Comparing lattice parameter a, density of states near the Fermi level and Fermi velocity across crystals of the CdI2 type

We calculated lattice parameter a, density of states near the Fermi level and Fermi velocity for 8 crystals of the CdI2 type. The method was LDA and the program was GPAW. The results are collected in the table below.

| crystal | a (Å) | DOS within 0.2 eV of the Fermi level (states/eV per atom) | mean Fermi velocity (×10⁵ m/s) |
|---|---|---|---|
| Na2H | 3.341 | 0.174 | 7.6 |
| TiSe2 | 3.438 | 0.320 | 4.5 |
| TiS2 | 3.314 | 0.218 | 3.9 |
| MnCo2 | 2.398 | 1.475 | 3.0 |
| NaGe2 | 3.969 | 0.445 | 5.2 |
| CaSi2 | 3.843 | 0.200 | 6.4 |
| Ni2Pd | 2.572 | 1.663 | 2.6 |
| VSe2 | 3.258 | 0.758 | 3.2 |

NaGe2 has the largest lattice parameter a in the table, 3.969 Å. At the other end, MnCo2 has the smallest lattice parameter a, 2.398 Å. For most crystals here, the Fermi velocity and the lattice parameter a change in the same direction. A higher Fermi velocity usually comes with a larger lattice parameter a. Not every pair fits. Compare Na2H (Fermi velocity 7.6 ×10⁵ m/s, lattice parameter a 3.341 Å) with NaGe2 (Fermi velocity 5.2 ×10⁵ m/s, lattice parameter a 3.969 Å). The Fermi velocity is higher for Na2H, and yet the lattice parameter a is smaller.